Below are the lattice parameter a, density of states near the Fermi level and density for 7 crystals of space group R3, calculated with LDA as implemented in the unnamed plane-wave code.

```
crystal       a (Å)  DOS within 0.2 eV of the Fermi level (states/eV per atom)  density (g/cm³)
Ga2In2As3F3  6.4460                                                       0.21              5.0
Co3NiSi4     6.1636                                                       0.38              6.9
Co3PdSi4     6.2744                                                       0.41              7.4
Co3PtSi4     6.3023                                                       0.41              9.0
GaFe2BiO6    5.1284                                                       0.48              7.8
AlFe2BiO6    5.0547                                                       0.48              7.3
Co3Si4Ge     6.0544                                                       0.62              6.4
```

The density of states near the Fermi level spans from 0.21 states/eV per atom for Ga2In2As3F3 up to 0.62 states/eV per atom for Co3Si4Ge. There is a general tendency for the density of states near the Fermi level to be lower where the lattice parameter a is larger, with some exceptions. One pair that goes against the trend is Co3PtSi4 and Co3NiSi4. The lattice parameter a is 6.3023 Å for Co3PtSi4 and 6.1636 Å for Co3NiSi4, while the density of states near the Fermi level is 0.41 states/eV per atom and 0.38 states/eV per atom, so the density of states near the Fermi level of Co3PtSi4 is higher despite its larger lattice parameter a.

With LDA, volumes usually come out slightly smaller than measured, so the densities are slightly too high.